Worked example: density of states near the Fermi level and Fermi velocity of crystals of two elements

Here we look at 13 crystals of two elements. For each one, the density of states near the Fermi level and Fermi velocity were calculated with LDA, using GPAW. A separate method, PBEsol, was used to relax the crystal structures before these calculations were run.

| crystal | structure | DOS within 0.2 eV of the Fermi level (states/eV per atom) | mean Fermi velocity (×10⁵ m/s) |
|---|---|---|---|
| LiAl3 | Cu3Au type | 0.32 | 11.79 |
| InSe | NiAs type | 0.32 | 7.86 |
| CoSi2 | fluorite | 0.34 | 7.66 |
| TaC | zinc blende | 0.37 | 6.75 |
| BaSi2 | P6/mmm | 0.57 | 5.67 |
| Li3Sb | P4/mmm | 0.46 | 5.47 |
| NiTe | NiAs type | 0.60 | 4.94 |
| ZrAg | P4/nmm | 0.56 | 4.79 |
| TiNb | R-3m | 1.61 | 4.05 |
| TiNi | CsCl type | 1.37 | 3.46 |
| MnFe3 | P-6m2 | 1.20 | 3.31 |
| MnFe | CsCl type | 1.19 | 2.98 |
| GaFe3 | Cu3Au type | 0.64 | 2.55 |

Broadly speaking, where the Fermi velocity is higher, the density of states near the Fermi level is lower. Compare TiNb with GaFe3. Although TiNb has the higher Fermi velocity of the two (4.05 ×10⁵ m/s and 2.55 ×10⁵ m/s), its density of states near the Fermi level of 1.61 states/eV per atom is higher than the 0.64 states/eV per atom of GaFe3. We see this again for TiNi and MnFe. Here TiNi has the higher Fermi velocity, 3.46 ×10⁵ m/s compared with 2.98 ×10⁵ m/s for MnFe. Even so, its density of states near the Fermi level is higher, at 1.37 states/eV per atom as opposed to 1.19 states/eV per atom.